**Crystals that contain selenium, calculated quasiparticle mass enhancement, Sommerfeld coefficient and maximum instantaneous d-shell moment**

The following table gives quasiparticle mass enhancement, Sommerfeld coefficient and maximum instantaneous d-shell moment for 6 crystals that contain selenium. These are calculated values, obtained with w2dynamics at the PBEsol+DMFT level. All structures were first relaxed at the rVV10 level. The DMFT results are for the paramagnetic state at 600 K. Mean atomic masses are taken from the formulae rather than from the calculations.

| crystal | mean atomic mass (u) | mass enhancement | Sommerfeld coefficient γ (mJ/(K²·mol of atoms)) | max. instantaneous moment of a d shell (μB) |
|---|---|---|---|---|
| HfVSe4 (P-3m1) | 91 | 2.0 | 5.4 | 2.039 |
| HfVSe2S2 (P3m1) | 75 | 1.9 | 5.6 | 1.986 |
| HfVSe2S2 (P-3m1) | 75 | 2.0 | 7.7 | 1.984 |
| VSe2 (CdI2 type) | 70 | 1.6 | 4.1 | 1.946 |
| MoSe3 (Cmcm) | 83 | 1.1 | 1.4 | 1.809 |
| Ti3Te5Se (R3) | 96 | 1.2 | 1.3 | 1.528 |

A larger quasiparticle mass enhancement tends to go with a larger Sommerfeld coefficient, although not in every case. Compare HfVSe4 with HfVSe2S2 (P3m1): quasiparticle mass enhancement 2.0 against 1.9, Sommerfeld coefficient 5.4 mJ/(K²·mol of atoms) against 5.6 mJ/(K²·mol of atoms). Here the larger quasiparticle mass enhancement comes with a smaller Sommerfeld coefficient, contrary to the tendency.